Crystals of three elements, calculated band gap and maximum atomic spin moment

Logged here are 8 crystals of three elements with their band gap and maximum atomic spin moment, computed at the PBE+U level using GPAW. The crystal structures had been relaxed beforehand with PBEsol. Unlike the other columns, the mean atomic mass is not a computed quantity but follows from the formula.

```
crystal,structure,band gap (eV),mean atomic mass (u),max. spin moment of an atom (μB)
Cd5CuO6,P31m,0.000,60,0.762
HfVO4,I4_1md,1.408,49,1.013
VSn3O8,P2,1.555,45,1.002
MnSnO3,R-3,0.827,44,4.515
Co2NF,R3m,0.000,38,2.081
FeSeO4,Cmcm,0.000,33,3.753
MnSeO4,Cmcm,1.275,33,4.526
ScFeO3,P4mm,1.510,30,4.147
```

For maximum atomic spin moment, the extremes are MnSeO4 at 4.526 μB and Cd5CuO6 at 0.762 μB, the former being the largest and the latter the smallest in the set. By and large, the mean atomic mass falls as the maximum atomic spin moment rises. Crystals whose maximum atomic spin moment is larger tend to have a mean atomic mass that is lower. It does not hold for MnSnO3 against FeSeO4: maximum atomic spin moment 4.515 μB against 3.753 μB, but mean atomic mass 44 u against 33 u, so the mean atomic mass of MnSnO3 is higher.